The following 8 point defects in crystals that contain gallium are listed with their change in volume per atom and distance to the site's neighbours, as calculated with r2SCAN+D3(BJ) in the program GPAW.

```
crystal	crystal structure	defect	change in volume (%)	mean distance to neighbours (Å)
GaS	R-3m	12.5% C	-4.553	1.9959
GaIn7N8	P3m1	14.3% Pb	2.769	2.2677
GaP	I-4m2	12.5% Zn, +1.5% biaxial strain in the (001) plane	-0.554	2.3401
Ga3InS4	P3m1	Te-doped, cell of 32 atoms	3.041	2.5977
AlGaSbP	P3m1	25% Cd	0.798	2.6456
GaSe	P-6m2	Sn-doped, cell of 32 atoms	1.597	2.6690
Ga3InSe4	P3m1	Bi-doped, cell of 32 atoms	1.092	2.6873
GaInTe2	P3m1	16.7% Br	-3.027	2.9640
```

Knowing the change in volume per atom of a crystal in this table says little about its distance to the site's neighbours. The largest distance to the site's neighbours in the table belongs to GaInTe2 with 16.7% Br (2.9640 Å), the smallest to GaS with 12.5% C (1.9959 Å).